## Fermi velocity, longitudinal speed of sound and elastic constant C44, crystals of space group P4/mmm

This table gives 9 crystals of space group P4/mmm with their Fermi velocity, longitudinal speed of sound and elastic constant C44, calculated in VASP with PBEsol. Mean atomic mass is not a calculated result. It follows from the formula.

```
crystal	mean Fermi velocity (×10⁵ m/s)	longitudinal speed of sound (km/s)	mean atomic mass (u)	C44 (GPa)
AuSn	12.024	2.847	158	9.5
LuIn2Ge	7.586	3.507	119	33.1
CoPt	3.875	5.075	127	150.6
GaCuS2	7.116	5.626	49	51.1
LiMg	9.110	6.103	16	31.1
SrNiO2	2.376	6.208	45	65.3
SrCrO2	2.225	6.226	43	68.7
HfTiCO	6.304	6.902	64	113.1
TiMoCN	6.169	8.612	42	158.4
```

Fermi velocity tends to be lower where elastic constant C44 is higher. TiMoCN and SrCrO2 go against this: TiMoCN has the higher elastic constant C44 (158.4 GPa against 68.7 GPa) but the higher Fermi velocity (6.169 ×10⁵ m/s against 2.225 ×10⁵ m/s).